A look at change in volume per atom and distance to the site's neighbours in point defects in crystals that contain hafnium

Here are 15 point defects in crystals that contain hafnium, each with its change in volume per atom and distance to the site's neighbours. The numbers come from calculations with r2SCAN+D3(BJ), run in VASP.

```
crystal      crystal structure                      defect  change in volume (%)  mean distance to neighbours (Å)
HfSeS                     P3m1  Al-doped, cell of 24 atoms                 −2.59                            2.512
ZrHf3Se3S5                  Cm   V-doped, cell of 24 atoms                 −2.11                            2.486
HfSe2                CdI2 type                    11.1% Ga                 −1.73                            2.622
HfNbS4                   P-3m1  Sc-doped, cell of 24 atoms                 −1.63                            2.526
HfS2                 CdI2 type  Si-doped, cell of 27 atoms                 −1.49                            2.733
HfTiS4                    P3m1   V-doped, cell of 24 atoms                 −0.80                            2.417
HfTi4Se7S3                P3m1                     16.7% P                 −0.66                            2.463
ZrHf3Te4Se4               P3m1  Sb-doped, cell of 36 atoms                 −0.45                            2.885
ZrHfTa2Se8                P2/m                    6.25% As                 −0.07                            2.602
ZrHfS4                   P-3m1  Se-doped, cell of 24 atoms                  0.95                            2.661
ZrHf4Se10                P-3m1                      10% Sb                  0.99                            3.014
HfSiTe                  P4/nmm   I-doped, cell of 24 atoms                  1.39                            2.990
HfSn4Se10                P-3m1                      25% Bi                  1.41                            2.839
ZrHfTe2Se2               P-3m1  In-doped, cell of 24 atoms                  1.61                            2.941
HfTe2                CdI2 type  La-doped, cell of 27 atoms                  3.30                            3.113
```

La-doped HfTe2 has the largest change in volume per atom in the table. The smallest belongs to Al-doped HfSeS. There is a clear tendency here. The distance to the site's neighbours is usually larger when the change in volume per atom is larger.

HfTi4Se7S3 with 16.7% P and HfSe2 with 11.1% Ga go against this tendency. HfTi4Se7S3 with 16.7% P has the larger change in volume per atom, −0.66 % against −1.73 %. Yet its distance to the site's neighbours is smaller, 2.463 Å against 2.622 Å. Crystals that contain tellurium number 4 here. They have a mean change in volume per atom of 1.46 %, while the others have one of −0.70 %.